Below are the calculated elastic constant C13 and density of 16 crystals that contain aluminium. The calculations used PET-OMat-S as implemented in UPET 0.3.1.

| crystal | C13 (GPa) | density (g/cm³) |
|---|---|---|
| AlPtW6 (P-4m2) | 148.39 | 17.3 |
| AlCuPt (I4mm) | 145.89 | 11.4 |
| AlPd3 (I4/mcm) | 128.09 | 9.6 |
| Al3Ni12Hg (P4/mmm) | 150.02 | 8.7 |
| HfNbAlC (P-3m1) | 89.64 | 8.2 |
| AlCoRu (I4mm) | 154.50 | 8.1 |
| Al4Ni3Pt (R3) | 110.97 | 7.6 |
| TiAlCoRh (P4mm) | 144.66 | 7.3 |
| La2CrAlO6 (R-3) | 99.16 | 6.4 |
| Sc2AlIn2N5 (R3m) | 85.20 | 6.0 |
| Al4CoNiCu2 (P4/mmm) | 120.95 | 5.9 |
| InAlN2 (P-4m2) | 121.79 | 5.4 |
| Ti2AlNi2P (R3m) | 84.84 | 5.1 |
| Ti2AlCu (I4/mmm) | 109.03 | 5.1 |
| LaAl2Ga2 (P-3m1) | 39.47 | 4.7 |
| TiNbAl10 (P312) | 61.61 | 3.5 |

In most pairs of crystals, the one with the higher elastic constant C13 also has the higher density. A departure from this pattern is seen for InAlN2 and HfNbAlC. Their elastic constants C13 are 121.79 GPa and 89.64 GPa, so InAlN2 has the higher elastic constant C13, but the densities are 5.4 g/cm³ and 8.2 g/cm³, so the density of InAlN2 is lower. The same kind of deviation appears for AlCoRu and AlCuPt. With 154.50 GPa, AlCoRu has the higher elastic constant C13 of the two (against 145.89 GPa for AlCuPt), and yet its density of 8.1 g/cm³ is lower than the value of 11.4 g/cm³ for AlCuPt. Among these crystals, AlPtW6 has the highest density, 17.3 g/cm³, and TiNbAl10 has the lowest, 3.5 g/cm³. These results do not tell us whether all of the crystals can be made. Some of them exist only on paper.